**Crystals of space group R-3m: computed maximum atomic spin moment and density of states near the Fermi level**

The table lists maximum atomic spin moment and density of states near the Fermi level for 7 crystals of space group R-3m, calculated at the r2SCAN+rVV10 level with VASP.

```
crystal   max. spin moment of an atom (μB)  DOS within 0.2 eV of the Fermi level (states/eV per atom)
TiTaO4                               0.897                                                       0.70
FeNi3                                2.841                                                       0.94
Lu2Al3Fe                             2.668                                                       0.68
FeCl2                                3.610                                                       0.72
Sc2Al3Fe                             2.563                                                       0.80
Ni3Pd                                0.828                                                       1.20
Y2Al3Fe                              2.781                                                       0.74
```

Among these crystals, the largest maximum atomic spin moment belongs to FeCl2 and the smallest maximum atomic spin moment to Ni3Pd. Sorting by density of states near the Fermi level does not bring the maximum atomic spin moments into any clear order.